# Calculated gap between filled and empty levels and outward shift of the neighbours for point defects in crystals that contain germanium

Calculated values of gap between filled and empty levels and outward shift of the neighbours are given for 8 point defects in crystals that contain germanium. The calculations used PBE+D3(BJ) in VASP 6.6.1.

<table>
<tr><th>crystal</th><th>crystal structure</th><th>defect</th><th>gap between filled and empty levels (eV)</th><th>mean outward shift of neighbours (Å)</th></tr>
<tr><td>GeSn2Se6</td><td>C2/m</td><td>Ge-on-Sn antisite, cell of 27 atoms</td><td>0.033</td><td>-0.11</td></tr>
<tr><td>GeSn3Se8</td><td>P2/m</td><td>Se vacancy (site 1 of 4), cell of 23 atoms</td><td>0.000</td><td>-0.01</td></tr>
<tr><td>Ge2CO2</td><td>I-4m2</td><td>Ge-on-C antisite, cell of 25 atoms</td><td>0.362</td><td>0.32</td></tr>
<tr><td>GeSeS</td><td>P3m1</td><td>S-on-Se antisite (site 1 of 2), cell of 24 atoms</td><td>0.000</td><td>-0.03</td></tr>
<tr><td>GeSnSeS3</td><td>P3m1</td><td>Ge-on-Se antisite, cell of 24 atoms</td><td>0.000</td><td>0.05</td></tr>
<tr><td>GeSnO4</td><td>Cmmm</td><td>O vacancy (next to 1 Ge and 2 Sn), cell of 23 atoms</td><td>1.339</td><td>-0.10</td></tr>
<tr><td>Be2SiGeAs4</td><td>I-4</td><td>Si vacancy, cell of 39 atoms</td><td>0.000</td><td>-0.24</td></tr>
<tr><td>GeSnSe3S</td><td>P3m1</td><td>Sn vacancy, cell of 23 atoms</td><td>0.091</td><td>-0.06</td></tr>
</table>

In this table the outward shift of the neighbours and the gap between filled and empty levels show no clear relation.